## Calculated band gap and refractive index of crystals of two elements

This exercise uses 10 crystals of two elements. Their band gap and refractive index come from calculations with PBE+D3(BJ) in Quantum ESPRESSO 7.5. All structures were first relaxed. This was done with PBE.

| crystal | structure | band gap (eV) | long-wavelength refractive index |
|---|---|---|---|
| SiC | zinc blende | 1.379 | 2.64 |
| AlAs | zinc blende | 1.506 | 3.08 |
| GaN | zinc blende | 1.563 | 2.47 |
| SiC | wurtzite | 2.312 | 2.66 |
| MgTe | wurtzite | 2.372 | 2.35 |
| CsI | CsCl type | 3.676 | 1.79 |
| NaBr | rock salt | 4.085 | 1.69 |
| NaCl | rock salt | 5.018 | 1.58 |
| SiO2 | rutile | 5.082 | 1.86 |
| SrCl2 | fluorite | 5.234 | 1.70 |

As a rule, the band gap is smaller in the crystals whose refractive index is higher. The rule is not strict. The trend fails for SiO2 and NaBr. Their refractive index values are 1.86 and 1.69. Their band gap values are 5.082 eV and 4.085 eV. The band gap of SiO2 is larger, although its refractive index is higher. AlAs has the highest refractive index in the table, 3.08. The lowest refractive index belongs to NaCl, with 1.58. On average, the refractive index is 2.73 for the crystals that have the zinc-blende structure, of which there are 3. It is 1.95 for the rest. A band gap from PBE+D3(BJ) is usually smaller than the measured one.